The density and volume per atom of crystals of space group Amm2

For 7 crystals of space group Amm2, the density and volume per atom were calculated with PBE, using VASP. The table collects the results. The mean atomic mass in the table follows from the formula alone and needs no calculation.

```
crystal    density (g/cm³)  volume per atom (Å³)  mean atomic mass (u)
Be2Se3                 4.3                  19.7                    51
Mg6CuSi                2.5                  19.4                    30
Si6Ge                  2.9                  19.5                    34
AgSn2SeI3              5.2                  36.6                   115
AlGa3P4                3.6                  20.9                    45
Ga4Sb3P                5.1                  27.6                    84
ScAl3                  3.0                  17.3                    31
```

The largest volume per atom belongs to AgSn2SeI3 (36.6 Å³), the smallest volume per atom to ScAl3 (17.3 Å³). The volume per atom and the mean atomic mass tend to rise together: a larger volume per atom usually comes with a higher mean atomic mass. Mg6CuSi and ScAl3 go against the tendency. With 19.4 Å³ against 17.3 Å³, the volume per atom of Mg6CuSi is larger, while its mean atomic mass, 30 u, is lower than that of ScAl3, 31 u.